**Crystals that contain oxygen compared by shear modulus, transverse speed of sound, volume per atom and longitudinal speed of sound**

For 11 crystals that contain oxygen the table gives shear modulus, transverse speed of sound, volume per atom and longitudinal speed of sound. The numbers were calculated with MACE-MPA-0, run in MACE.

| crystal | structure | shear modulus (GPa) | transverse speed of sound (km/s) | volume per atom (Å³) | longitudinal speed of sound (km/s) |
|---|---|---|---|---|---|
| Hf4Cd3SnO12 | Im-3 | 79.86 | 3.042 | 13.1 | 5.71 |
| YMg2PO6 | Cc | 38.05 | 3.194 | 11.8 | 6.43 |
| Zr2FeCuO6 | R3 | 49.39 | 3.018 | 12.2 | 6.34 |
| In5CuO8 | F-43m | 42.82 | 2.556 | 13.9 | 5.05 |
| Hf2SiGeO8 | P2/c | 89.93 | 3.561 | 11.4 | 6.80 |
| NbO2 | fluorite | 61.56 | 3.095 | 10.8 | 7.47 |
| HfSiGe2O8 | C222 | 78.83 | 3.624 | 11.1 | 6.77 |
| SrPdO2 | P4/mmm | 47.84 | 2.735 | 14.7 | 5.00 |
| Li2ZrNiO4 | C2/m | 51.20 | 3.338 | 10.3 | 5.90 |
| Hf2CO | R-3m | 110.13 | 2.899 | 12.2 | 5.24 |
| Na2MgSiO4 | C222_1 | 32.41 | 3.592 | 13.4 | 6.64 |

Looking at volume per atom, the range runs from 10.3 Å³ for Li2ZrNiO4 up to 14.7 Å³ for SrPdO2. Volume per atom and longitudinal speed of sound roughly move against each other: where the volume per atom is larger, the longitudinal speed of sound is mostly lower. Take Hf2SiGeO8 and Li2ZrNiO4: the volume per atom is larger for Hf2SiGeO8 (11.4 Å³ against 10.3 Å³), but the longitudinal speed of sound is higher (6.80 km/s against 5.90 km/s).